This entry lists 14 point defects in crystals that contain silicon together with their defect formation energy and maximum shift of a host atom, which I obtained from PET-OMAD-S calculations in UPET.

```
crystal      crystal structure                                              defect  defect formation energy (eV)  max. shift of a host atom (Å)
TaW3Si8                 I4/mmm           W vacancy (site 1 of 2), cell of 23 atoms                         4.213                          0.030
Si7Ge                    P-43m                   Ge interstitial, cell of 33 atoms                         3.468                          0.134
SiC                     P6_3mc           C vacancy (site 1 of 2), cell of 31 atoms                         3.446                          0.077
Nb5Si3                P6_3/mcm         Nb vacancy (15-fold site), cell of 31 atoms                         3.099                          0.123
Si9Ge                       Cm          Si vacancy (site 9 of 9), cell of 29 atoms                         2.935                          0.745
SiGe2Sn                   P3m1                        Sn vacancy, cell of 35 atoms                         2.449                          0.708
W4Si7Ge                   Amm2          Si vacancy (site 4 of 5), cell of 23 atoms                         2.397                          0.150
Si3Ge5                    P3m1          Ge vacancy (site 4 of 5), cell of 31 atoms                         2.374                          0.400
Si3Ge3SnC                 P3m1    C-on-Si antisite (site 1 of 3), cell of 32 atoms                         1.934                          0.300
CaSi2                     R-3m                        Ca vacancy, cell of 23 atoms                         1.226                          0.087
Ta2W2Si5Ge3                 Pm   Ge-on-Si antisite (site 4 of 5), cell of 24 atoms                         0.501                          0.029
ZrTiSi2                 Pmn2_1                 Ti-on-Zr antisite, cell of 32 atoms                         0.485                          0.065
WSiC2                     P3m1  C vacancy (next to 1 Si and 3 W), cell of 35 atoms                         0.015                          0.619
Si11Ge5                     Pm   Si-on-Ge antisite (site 2 of 5), cell of 32 atoms                        -0.049                          0.038
```

The largest maximum shift of a host atom here belongs to the Si vacancy in Si9Ge, at 0.745 Å. At the other end is the Ge-on-Si antisite in Ta2W2Si5Ge3, with 0.029 Å. As far as I can tell, the maximum shift of a host atom and the defect formation energy vary independently in this table.